### Results for point defects in crystals that contain silicon: density of states near the Fermi level, distance to the site's neighbours and change in volume per atom

For 8 point defects in crystals that contain silicon, the table gives the density of states near the Fermi level, distance to the site's neighbours and change in volume per atom. These are calculated values, obtained with r2SCAN in the unnamed code.

| crystal | crystal structure | defect | DOS within 0.4 eV of the Fermi level (states/eV per atom) | mean distance to neighbours (Å) | change in volume (%) |
|---|---|---|---|---|---|
| Si3Ge2C | Cm | 25% As | 0.17 | 2.4015 | 0.43 |
| Ti3MoSi4 | Pmmm | Nb-doped, −1.5% biaxial strain in the (010) plane, cell of 32 atoms | 0.54 | 2.7761 | 0.34 |
| V3Si | Pm-3n | Ga-doped, cell of 32 atoms | 1.19 | 2.6670 | 0.64 |
| Si2Ge7Sn | R3m | 25% Ga | 0.10 | 2.4680 | 0.65 |
| PtSi | Pnma | 12.5% Pb | 0.25 | 2.8272 | 6.01 |
| FeSi | CsCl type | Ga-doped, cell of 32 atoms | 0.16 | 2.4091 | 0.55 |
| Rh3Si2 | P-3m1 | Co-doped, cell of 30 atoms | 0.23 | 2.6178 | -1.01 |
| NiPdSiGe | P2_1 | Pt-doped, cell of 32 atoms | 0.32 | 2.6248 | 1.76 |

The distance to the site's neighbours is largest for PtSi with 12.5% Pb, with 2.8272 Å, and smallest for Si3Ge2C with 25% As, with 2.4015 Å. There is a tendency for the distance to the site's neighbours and the density of states near the Fermi level to rise together, so a larger distance to the site's neighbours usually comes with a higher density of states near the Fermi level. Compare Si2Ge7Sn with 25% Ga and Si3Ge2C with 25% As. The distance to the site's neighbours is larger for Si2Ge7Sn with 25% Ga (2.4680 Å against 2.4015 Å), but the density of states near the Fermi level of Si2Ge7Sn with 25% Ga is lower (0.10 states/eV per atom against 0.17 states/eV per atom), contrary to the trend. Crystals that contain germanium, 3 in this table, average 2.4981 Å in distance to the site's neighbours, while the others average 2.6594 Å.